The following table gives the volume per atom, density and formation energy of 18 crystals of space group Amm2, as calculated in MACE with MACE-MPA-0.

| crystal | volume per atom (Å³) | density (g/cm³) | formation energy (eV/atom) |
|---|---|---|---|
| Zr2VCoH6 | 8.336 | 5.9 | −0.40 |
| CuRuBC | 9.247 | 8.4 | 0.40 |
| MgZnO2 | 9.936 | 5.1 | −2.14 |
| CoNiSi | 11.144 | 7.2 | −0.45 |
| Co3PtSi4 | 11.997 | 8.4 | −0.45 |
| Fe3CoNiPd | 12.336 | 8.8 | 0.00 |
| Gd3YCu2O8 | 12.951 | 7.5 | −2.79 |
| K3TaNbSbO9 | 13.135 | 5.5 | −2.37 |
| NiPtSi | 13.227 | 11.8 | −0.58 |
| RuMoSi2Ge2 | 14.023 | 7.9 | −0.22 |
| WMoSi2Ge2 | 14.411 | 9.2 | −0.22 |
| BaSn2PbO6 | 14.494 | 7.8 | −1.93 |
| NaScZr2O6 | 14.610 | 3.9 | −3.11 |
| SrZrO3 | 14.877 | 5.1 | −3.36 |
| ZrTeO5 | 15.056 | 4.7 | −1.96 |
| Eu2Rh4Si3As | 17.795 | 8.2 | −0.98 |
| Ba2LaTaO6 | 18.449 | 6.2 | −3.12 |
| Ca4SbPO | 24.250 | 3.2 | −1.68 |

- The formation energy ranges from −3.36 eV/atom for SrZrO3 to 0.40 eV/atom for CuRuBC.
- The formation energy and the density mostly move in the same direction. A crystal with a higher formation energy usually also has a higher density.
- One exception: Ca4SbPO has a higher formation energy than Ba2LaTaO6 (−1.68 eV/atom against −3.12 eV/atom), while the density of Ca4SbPO is lower (3.2 g/cm³ against 6.2 g/cm³).
- Taking the 9 crystals that contain oxygen as one group, their mean formation energy is −2.50 eV/atom. The remaining crystals have a mean of −0.32 eV/atom.